## Point defects in crystals that contain nitrogen compared by defect formation energy and density of states near the Fermi level

The table lists the defect formation energy and density of states near the Fermi level of 12 point defects in crystals that contain nitrogen, calculated with PBEsol in Quantum ESPRESSO.

```
crystal    crystal structure                                                               defect  defect formation energy (eV)  DOS within 0.4 eV of the Fermi level (states/eV per atom)
AlB2PN2                 Imm2                            B vacancy (next to 4 N), cell of 29 atoms                         -0.57                                                      0.078
WN                   WC type  N vacancy, +1% biaxial strain in the (0001) plane, cell of 35 atoms                         -0.57                                                      0.464
Zr3CN2                 P-3m1                                    C-on-N antisite, cell of 24 atoms                          1.87                                                      0.276
GaInAsN                 P3m1                                  In-on-Ga antisite, cell of 36 atoms                         -0.24                                                      0.303
Ti2N                I4_1/amd                                     O interstitial, cell of 31 atoms                         -4.96                                                      0.473
Nb2CN                   R-3m                                          N vacancy, cell of 27 atoms                          1.50                                                      0.340
Ti2CN                   R-3m                           Ti vacancy (next to 6 N), cell of 31 atoms                          4.55                                                      0.224
Ga2PN                    R3m                                    Li interstitial, cell of 29 atoms                          0.25                                                      0.090
Zr2HfN3               I4/mmm                  N vacancy (next to 1 Hf and 5 Zr), cell of 29 atoms                          3.50                                                      0.331
AlGa2AsN2               P3m1                                         As vacancy, cell of 23 atoms                         -0.91                                                      0.206
Ti2AlN              P6_3/mmc                                  Al-on-Ti antisite, cell of 32 atoms                          2.04                                                      0.433
TaNb2N3                P-6m2                           N vacancy (next to 6 Nb), cell of 23 atoms                          4.86                                                      0.300
```

Of all entries, the N vacancy in TaNb2N3 has the highest defect formation energy, at 4.86 eV, and the O interstitial in Ti2N the lowest, at -4.96 eV. Comparing defect formation energy with density of states near the Fermi level across the table reveals no clear pattern. All defects are taken as neutral. Their energies refer to atoms exchanged with the pure elements.